## Substitution energy and maximum gap near the Fermi level computed for a set of tantalum-doped crystals

The values of substitution energy and maximum gap near the Fermi level shown here for 8 tantalum-doped crystals were obtained from calculations with r2SCAN, run in VASP.

| crystal | crystal structure | defect | substitution energy (eV) | max. gap near the Fermi level (eV) |
|---|---|---|---|---|
| CaF2 | fluorite | Ta-doped, cell of 24 atoms | 8.746 | 6.696 |
| Na2MoO4 | spinel | Ta-doped, cell of 56 atoms | 0.631 | 4.617 |
| Sr3V2O8 | R-3m | Ta-doped, cell of 26 atoms | -0.309 | 4.082 |
| NbAlO4 | C2/m | Ta-doped, cell of 36 atoms | -0.512 | 4.066 |
| Sr2ZnMoO6 | I4/m | Ta-doped, cell of 40 atoms | -1.293 | 2.385 |
| V2O5 | Pmmn | Ta-doped, cell of 28 atoms | -1.602 | 1.941 |
| Rb3Cr2Cl9 | P6_3/mmc | Ta-doped, cell of 28 atoms | 0.899 | 1.698 |
| ZnO | wurtzite | Ta-doped, cell of 36 atoms | 1.657 | 1.140 |

Among these crystals, Ta-doped CaF2 has the highest substitution energy, 8.746 eV, and Ta-doped V2O5 has the lowest, -1.602 eV. Sorting the crystals by maximum gap near the Fermi level does not bring any clear order into their substitution energies.

The energies listed are those of neutral defects, where atoms are exchanged with the pure elements.